## Results for crystals that contain silver: elastic constant C44, elastic constant C12 and maximum zone-centre phonon frequency without LO shift

Calculated elastic constant C44, elastic constant C12 and maximum zone-centre phonon frequency without LO shift are given for 13 crystals that contain silver. The calculations used EAM and were run in LAMMPS 22 Jul 2025.

```
crystal    structure  C44 (GPa)  C12 (GPa)  max. phonon at Γ, no LO shift (cm⁻¹)
FeAgPd6       P4/mmm         70     165.89                                   220
CoAg       CsCl type         73     133.74                                   211
CuAg       CsCl type         62     117.25                                   188
Co2CuAg          R3m         35     106.77                                   281
AlCoAg2         R-3m         39     105.45                                   261
Cu4Ag3Pt         R3m         33     102.14                                   257
CoAg2      CdI2 type         41     100.57                                   221
NiCu2Ag       P4/mmm         47      98.89                                   236
ZrAg5          F-43m         43      87.66                                   279
MgAg       CsCl type         51      76.48                                   236
CuAg          P4/mmm         58      71.16                                   209
Cu4Ag5        I4/mmm         54      70.19                                   186
Ti7Al4Ag3       P4mm         33      49.06                                   282
```

There is a tendency for the maximum zone-centre phonon frequency without LO shift to be lower in crystals whose elastic constant C44 is higher, with some exceptions. The tendency does not hold for FeAgPd6 compared with Cu4Ag5. With a higher elastic constant C44 (70 GPa, against 54 GPa for Cu4Ag5), FeAgPd6 has a higher maximum zone-centre phonon frequency without LO shift, 220 cm⁻¹ against 186 cm⁻¹. In this table the maximum zone-centre phonon frequency without LO shift is highest for Ti7Al4Ag3 and lowest for Cu4Ag5, with values of 282 cm⁻¹ and 186 cm⁻¹.